# Values of electron affinity and minimum direct gap for a set of films with (10-10) faces

Each row of the table is one of 11 films with (10-10) faces. The electron affinity and minimum direct gap are given for each. The calculations used PBEsol and were run in GPAW. The crystal structures were relaxed beforehand, with PBE.

```
crystal          crystal structure                     film  electron affinity (eV)  minimum direct gap (eV)
ZnS(10-10)                       –   13 Å, S at the surface                    4.00                     2.09
CdTe(10-10)               wurtzite                    8.1 Å                    4.00                     1.41
Cd3Te2Se(10-10)                  –  12 Å, Se at the surface                    4.55                     1.08
GaAlN2(10-10)                 R-3m                    3.4 Å                    4.95                     0.32
GaAs(10-10)               wurtzite                   14.0 Å                    4.22                     0.70
SiC(10-10)                  P6_3mc          5.4 Å, H-capped                    2.04                     3.04
Si(10-10)                 P6_3/mmc         13.3 Å, H-capped                    3.87                     0.60
Al5GaAs6(10-10)               P31m                   18.2 Å                    3.99                     1.52
SiGe(10-10)               wurtzite          3.4 Å, H-capped                    3.12                     1.68
AlN(10-10)                wurtzite                    8.1 Å                    3.17                     2.60
CdSe(10-10)               wurtzite                   15.2 Å                    4.81                     0.93
```

The minimum direct gap and the electron affinity tend to move in opposite directions in this table. A crystal with a larger minimum direct gap will most often have a smaller electron affinity. A few may break the pattern. Not every pair follows the trend. For Cd3Te2Se(10-10) the minimum direct gap is 1.08 eV and the electron affinity is 4.55 eV. For Si(10-10) they are 0.60 eV and 3.87 eV. So Cd3Te2Se(10-10) has the larger minimum direct gap, but its electron affinity is larger.